**Crystals that contain phosphorus and their calculated mean nearest-neighbour distance and density**

The table below lists the mean nearest-neighbour distance and density of 17 crystals that contain phosphorus, all calculated with PBE in CP2K.

| crystal | structure | mean nearest-neighbour distance (Å) | density (g/cm³) |
|---|---|---|---|
| In3AsP2 | C222 | 2.61 | 4.81 |
| NbPS | Immm | 2.48 | 5.27 |
| GaIn3P4 | P-43m | 2.48 | 4.44 |
| Al3In3As2P4 | Cm | 2.46 | 3.95 |
| GaInP2 | Cm | 2.44 | 4.31 |
| CaNi2P2 | I4/mmm | 2.44 | 5.02 |
| Ta2NbP3 | P-6 | 2.44 | 8.42 |
| Al3AsP2 | Cm | 2.40 | 2.77 |
| GaAlP2 | P3m1 | 2.39 | 3.14 |
| AlGa2P3 | Cc | 2.38 | 3.42 |
| Lu4P2O3 | P-6m2 | 2.38 | 8.68 |
| ScRh6AsP3 | P-6 | 2.35 | 8.46 |
| Ni2AsP | Amm2 | 2.35 | 6.77 |
| Hf5P3CN | Cm | 2.32 | 10.65 |
| LuFePO | P4/nmm | 2.20 | 8.22 |
| LiZnPS4 | I-4 | 2.17 | 2.50 |
| B2SbP | P3m1 | 2.05 | 4.80 |

Among the entries, In3AsP2 has the largest mean nearest-neighbour distance at 2.61 Å, while B2SbP has the smallest, at 2.05 Å. No consistent pattern links the mean nearest-neighbour distance to the density among the crystals listed. Al3In3As2P4 and Ta2NbP3 nearly match in mean nearest-neighbour distance, at 2.46 Å and 2.44 Å, but not in density, where they give 3.95 g/cm³ and 8.42 g/cm³.